Calculations with r2SCAN+D3(BJ)-ATM in the unnamed code provide the maximum shift of a host atom and outward shift of the neighbours of the 6 fluorine vacancies shown in the table below.

```json
[
  {"crystal": "BaCdPF", "crystal structure": "P4/nmm", "defect": "F vacancy, cell of 31 atoms", "max. shift of a host atom (Å)": 0.10, "mean outward shift of neighbours (Å)": 0.10},
  {"crystal": "CaF2", "crystal structure": "fluorite", "defect": "F vacancy, cell of 23 atoms", "max. shift of a host atom (Å)": 0.01, "mean outward shift of neighbours (Å)": 0.01},
  {"crystal": "CuGeF6", "crystal structure": "P-1", "defect": "F vacancy (site 2 of 3), cell of 31 atoms", "max. shift of a host atom (Å)": 0.46, "mean outward shift of neighbours (Å)": 0.14},
  {"crystal": "HfSF2", "crystal structure": "P4/mmm", "defect": "F vacancy, cell of 31 atoms", "max. shift of a host atom (Å)": 0.14, "mean outward shift of neighbours (Å)": -0.06},
  {"crystal": "SrZnSbF", "crystal structure": "P4/nmm", "defect": "F vacancy, cell of 31 atoms", "max. shift of a host atom (Å)": 0.08, "mean outward shift of neighbours (Å)": 0.08},
  {"crystal": "RbCaF3", "crystal structure": "cubic perovskite", "defect": "F vacancy, cell of 39 atoms", "max. shift of a host atom (Å)": 0.12, "mean outward shift of neighbours (Å)": -0.02}
]
```

The outward shift of the neighbours is largest for the F vacancy in CuGeF6, at 0.14 Å, and smallest for the F vacancy in HfSF2, at −0.06 Å. In these data, knowledge of the outward shift of the neighbours gives little indication of the maximum shift of a host atom.